## Density of states near the Fermi level and defect formation energy of point defects in crystals that contain molybdenum: calculated values

For 14 point defects in crystals that contain molybdenum, the density of states near the Fermi level and defect formation energy were calculated with PBEsol, using the unnamed plane-wave code. The results are collected in the following table.

```
crystal     crystal structure                                                                               defect  DOS within 0.4 eV of the Fermi level (states/eV per atom)  defect formation energy (eV)
Ta3WMo2                  Amm2                      W-on-Ta antisite (next to 4 Mo, 6 Ta and 4 W), cell of 24 atoms                                                       0.63                          0.00
Ti3MoSi4                 Pmmm  Ti vacancy (site 3 of 3), −1.5% biaxial strain in the (010) plane, cell of 31 atoms                                                       0.59                          2.01
TiNb2Mo4                 Fmm2                                                  Nb-on-Ti antisite, cell of 28 atoms                                                       0.79                         -0.07
W2MoSi5Ge                  Cm                     Ge-on-Si antisite (next to 1 Mo, 5 Si and 4 W), cell of 27 atoms                                                       0.15                          0.69
TaW2Mo2C5                P3m1                                                     H interstitial, cell of 41 atoms                                                       0.27                         -0.06
Ti2WMoSi4                Pmm2                     W-on-Ti antisite (next to 4 Mo, 6 Si and 2 Ti), cell of 32 atoms                                                       0.45                          1.23
NbWMo                    P3m1                                                   W-on-Nb antisite, cell of 27 atoms                                                       0.49                          0.15
WMoN2                    P3m1                                                         Mo vacancy, cell of 35 atoms                                                       0.55                          1.96
Sr2AlMoO6               Fm-3m                                                  Al-on-Mo antisite, cell of 40 atoms                                                       0.22                         -3.01
TiMo2SiC4                P3m1                                            C vacancy (site 6 of 8), cell of 47 atoms                                                       0.48                          0.50
OsMo3                   Pm-3n                                                  Os-on-Mo antisite, cell of 32 atoms                                                       0.95                          0.37
Sr4AlMoO8                Cmmm                                           Sr vacancy (site 1 of 2), cell of 27 atoms                                                       0.00                          3.90
TaCo3Ni3Mo               Amm2                                    Ta-on-Co antisite (site 1 of 2), cell of 32 atoms                                                       0.82                          1.46
NiPtMo                   Imm2                                                  Pt-on-Ni antisite, cell of 27 atoms                                                       0.65                         -0.19
```

The defect formation energy and the density of states near the Fermi level did not show any clear connection here. The density of states near the Fermi level ranged from 0.00 states/eV per atom for the Sr vacancy in Sr4AlMoO8 to 0.95 states/eV per atom for the Os-on-Mo antisite in OsMo3.

All defects were treated as neutral. Their energies were given for atoms exchanged with the pure elements.